The band gap and mean nearest-neighbour distance of crystals of space group P1 from calculations

Below, the table shows the band gap and mean nearest-neighbour distance of 13 crystals of space group P1, as we calculate them with HSE06 in VASP.

```
crystal,band gap (eV),mean nearest-neighbour distance (Å)
SiO2,7.570,1.611
GeO2,5.693,1.733
SnO2,4.075,1.929
BeAg2SiS4,2.891,2.194
CdCu2GeS4,1.572,2.289
Be2SiGeAsP3,1.456,2.204
Hf3TiSe8,1.106,2.595
ZnCuAgSnSe4,0.969,2.491
BeCu2GeTe3Se,0.867,2.393
Al2CuAgTe4,0.788,2.600
HfTi3Se8,0.788,2.522
MgIn2SnAs4,0.642,2.608
Be2SiSnSb3As,0.627,2.395
```

The mean nearest-neighbour distance ranges from 1.611 Å for SiO2 up to 2.608 Å for MgIn2SnAs4. The band gap and the mean nearest-neighbour distance mostly move in opposite directions: a larger band gap usually comes with a smaller mean nearest-neighbour distance. Hf3TiSe8 does not follow this trend. Its band gap is larger than that of Be2SiSnSb3As (1.106 eV against 0.627 eV), but its mean nearest-neighbour distance is larger (2.595 Å against 2.395 Å). We see a steady rise of the mean nearest-neighbour distance along SiO2 1.611 Å, GeO2 1.733 Å, SnO2 1.929 Å, where each step swaps one element for the next heavier member of its group.